### Table of density of states near the Fermi level and maximum atomic spin moment for films with (100) faces

For 9 films with (100) faces, the density of states near the Fermi level and maximum atomic spin moment were calculated with PBEsol. The calculations were run in VASP, and the results are collected in the table.

```
crystal          crystal structure                     film  DOS within 0.2 eV of the Fermi level (states/eV per atom)  max. spin moment of an atom (μB)
Fe2Co3NiPt(100)                  –  10 Å, Pt at the surface                                                        1.0                               2.8
NbFeO4(100)                   Cmmm                    9.8 Å                                                        0.5                               3.6
FeNi(100)                       C2                    4.0 Å                                                        1.0                               2.8
VO2(100)                         –   11 Å, O at the surface                                                        0.5                               1.3
CoCuO4(100)                   Cmmm                    6.0 Å                                                        0.8                               0.8
CoRh(100)                     C2/m                   12.5 Å                                                        1.4                               1.8
Zr5Ti3Ga2(100)                   –   8 Å, Ga at the surface                                                        1.5                               0.2
CoNiPt(100)                 P4/nmm                    3.9 Å                                                        1.4                               1.9
AlCoPt(100)                   I4mm                    5.5 Å                                                        0.9                               1.7
```

When the density of states near the Fermi level and the maximum atomic spin moment are compared across the table, no consistent relation is found. The largest maximum atomic spin moment in the table is found for NbFeO4(100) (3.6 μB), the smallest for Zr5Ti3Ga2(100) (0.2 μB). Among the listed crystals, 3 contain iron. Their mean maximum atomic spin moment is 3.1 μB, against 1.3 μB for the others.